Crystals of three elements and their calculated effective electron mass, formation energy and minimum direct gap

For 10 crystals of three elements, the effective electron mass, formation energy and minimum direct gap given here were obtained from r2SCAN calculations carried out with VASP 6.6.1. Unlike the other columns, the mean atomic mass is derived from the formula rather than calculated.

\begin{tabular}{lrrrrr}
\hline
crystal & structure & electron mass (mₑ) & formation energy (eV/atom) & mean atomic mass (u) & minimum direct gap (eV) \\
\hline
HfGeO4 & Cmmm & 0.364 & -2.802 & 53 & 2.24 \\
In3AsP2 & I-4m2 & 0.050 & -0.372 & 80 & 0.69 \\
CaHfN2 & I4\_1/amd & 0.183 & -1.764 & 62 & 0.53 \\
Cs3YBr6 & Fm-3m & 0.409 & -2.203 & 97 & 4.77 \\
GeSn3O8 & Pmmm & 0.213 & -1.837 & 46 & 1.54 \\
Zn5TeS4 & I-4m2 & 0.181 & -0.859 & 58 & 1.71 \\
TaIrO4 & P2\_1/c & 0.834 & -1.961 & 73 & 1.07 \\
AlGa2As3 & P6\_3mc & 0.080 & -0.505 & 65 & 1.22 \\
Mg2PCl & P-6m2 & 0.323 & -1.115 & 29 & 1.68 \\
Sc4Al3N7 & C2/m & 0.377 & -1.811 & 26 & 1.66 \\
\hline
\end{tabular}

The effective electron mass ranges from 0.050 mₑ for In3AsP2 up to 0.834 mₑ for TaIrO4. The formation energy and the effective electron mass tend to move in opposite directions: where the formation energy is higher, the effective electron mass is mostly smaller.

This is not without exceptions. TaIrO4, whose formation energy of −1.961 eV/atom is higher than that of HfGeO4 (−2.802 eV/atom), has an effective electron mass of 0.834 mₑ, which is larger than the 0.364 mₑ of HfGeO4. Taken separately, the 3 crystals that contain oxygen average 0.470 mₑ in effective electron mass, and the rest average 0.229 mₑ.